Minimum optical phonon frequency, mean nearest-neighbour distance and lattice parameter c of crystals of space group C222

This page lists the minimum optical phonon frequency, mean nearest-neighbour distance and lattice parameter c of 7 crystals of space group C222. I calculated all values with r2SCAN in the unnamed code.

```
crystal,min. optical phonon at Γ (cm⁻¹),mean nearest-neighbour distance (Å),c (Å)
W2MoSi6,162.00,2.56,6.60
Ga2InSb3,46.34,2.69,6.29
Al5InSb6,53.89,2.69,6.24
In6AsP5,60.68,2.57,5.94
HfSn3O8,105.85,2.05,5.63
HfTi3O8,76.48,1.94,5.42
Ga2InN3,125.20,1.99,4.68
```

Minimum optical phonon frequency ranges from 46.34 cm⁻¹ for Ga2InSb3 up to 162.00 cm⁻¹ for W2MoSi6. Crystals with a higher minimum optical phonon frequency mostly have a smaller mean nearest-neighbour distance, though not in every case. One case against the trend: for W2MoSi6 the minimum optical phonon frequency is 162.00 cm⁻¹ and the mean nearest-neighbour distance is 2.56 Å, for HfTi3O8 the minimum optical phonon frequency is 76.48 cm⁻¹ and the mean nearest-neighbour distance is 1.94 Å. The higher minimum optical phonon frequency here comes with the larger mean nearest-neighbour distance.